For 12 crystals that contain aluminium, mean nearest-neighbour distance and formation energy were calculated with PET-MAD-S 1.6 using UPET. The results are listed below. The mean atomic mass needs no calculation. It is fixed by the formula.

| crystal | structure | mean atomic mass (u) | mean nearest-neighbour distance (Å) | formation energy (eV/atom) |
|---|---|---|---|---|
| Zr5AlSn3 | P6_3/mcm | 93 | 2.88 | −0.67 |
| Al2In2Sb3P | Pmm2 | 85 | 2.58 | −0.28 |
| AlGaIn4As6 | C222 | 84 | 2.56 | −0.41 |
| Al2GaSb3 | Cm | 81 | 2.67 | −0.25 |
| AlGaSbAs | I2_12_12_1 | 73 | 2.52 | −0.37 |
| ZnAl2P2I2 | P1 | 62 | 2.40 | −0.46 |
| AlInAsN | R3m | 58 | 2.14 | −0.46 |
| AlIn3N4 | Cm | 53 | 2.02 | −0.44 |
| AlGaAsP | I2_12_12_1 | 51 | 2.39 | −0.57 |
| NaAlSeS | R3m | 40 | 2.33 | −1.14 |
| Zr3Al3C5 | P6_3/mmc | 38 | 2.15 | −0.73 |
| Mg3AlBS6 | Pmn2_1 | 28 | 2.16 | −1.32 |

The highest formation energy in the table belongs to Al2GaSb3 at −0.25 eV/atom, the lowest to Mg3AlBS6 at −1.32 eV/atom. Mean atomic mass generally follows formation energy: crystals whose formation energy is higher mostly have a higher mean atomic mass. Compare AlGaSbAs and Zr5AlSn3: AlGaSbAs has the higher formation energy (−0.37 eV/atom, −0.67 eV/atom), yet its mean atomic mass of 73 u is lower than that of Zr5AlSn3, 93 u. Of the crystals, 3 contain antimony. Their formation energy averages −0.30 eV/atom, against −0.69 eV/atom for the remainder.

Whether each of these crystals can actually be made is not settled by calculations of this kind. Some of them exist only on paper.